### Elastic constant C11, elastic constant C13, mean nearest-neighbour distance and elastic constant C33, crystals that contain molybdenum

For 8 crystals that contain molybdenum, elastic constant C11, elastic constant C13, mean nearest-neighbour distance and elastic constant C33 as calculated with SevenNet-l3i5 using SevenNet.

```
crystal      structure  C11 (GPa)  C13 (GPa)  mean nearest-neighbour distance (Å)  C33 (GPa)
FeCu2MoSb2        P4mm     131.97       88.8                               2.6752     214.07
CrAlMo            I4mm     211.83      131.7                               2.6055     268.26
TiAlCo8Mo2        P3m1     347.22      157.5                               2.4350     302.92
TaNb2Co7Mo3        R3m     341.36      178.5                               2.4840     384.80
ZrMo2Si2        I4/mmm     197.28      132.8                               2.5520     385.01
ZrMoN2           P-6m2     379.30      279.2                               2.2347     525.90
Zr3VMo2N6         P3m1     387.26      225.9                               2.2079     576.06
Ta2Mo3C5         P-6m2     469.69      147.6                               2.2134     678.10
```

On the whole, the higher the elastic constant C33, the smaller the mean nearest-neighbour distance. Against the trend, ZrMo2Si2 has a higher elastic constant C33 than TiAlCo8Mo2, 385.01 GPa against 302.92 GPa, while its mean nearest-neighbour distance of 2.5520 Å is larger than the 2.4350 Å of TiAlCo8Mo2.